In this exercise we work with 6 point defects in crystals that contain oxygen, whose maximum atomic spin moment and maximum gap near the Fermi level were computed at the r2SCAN level in the unnamed plane-wave code. Structural relaxation was not part of these runs: it had been done before with PBEsol.

| crystal | crystal structure | defect | max. spin moment of an atom (μB) | max. gap near the Fermi level (eV) |
|---|---|---|---|---|
| Na2Cu2TeO6 | C2/m | V-doped, cell of 44 atoms | 0.646 | 0.45 |
| La5YO9 | Cm | P-doped, cell of 30 atoms | 0.470 | 2.25 |
| SrTiO3 | P4/mmm | Sr vacancy, +1.5% biaxial strain in the (001) plane, cell of 29 atoms | 0.139 | 2.13 |
| Li5TaO5 | C2/m | Li vacancy (site 1 of 3), cell of 32 atoms | 0.132 | 4.33 |
| ZrHfO4 | I-4m2 | Sc-doped, cell of 30 atoms | 0.110 | 4.59 |
| NaV3O8 | P2_1/m | O vacancy (site 1 of 8), cell of 47 atoms | 0.294 | 1.17 |

Of all entries, Sc-doped ZrHfO4 shows the largest maximum gap near the Fermi level (4.59 eV), while V-doped Na2Cu2TeO6 shows the smallest (0.45 eV). Next, set maximum gap near the Fermi level against maximum atomic spin moment. On the whole, the crystals with a larger maximum gap near the Fermi level are those with a smaller maximum atomic spin moment. Compare P-doped La5YO9 with the Sr vacancy in SrTiO3. With 2.25 eV against 2.13 eV, P-doped La5YO9 has the larger maximum gap near the Fermi level, and still its maximum atomic spin moment is larger: 0.470 μB against 0.139 μB.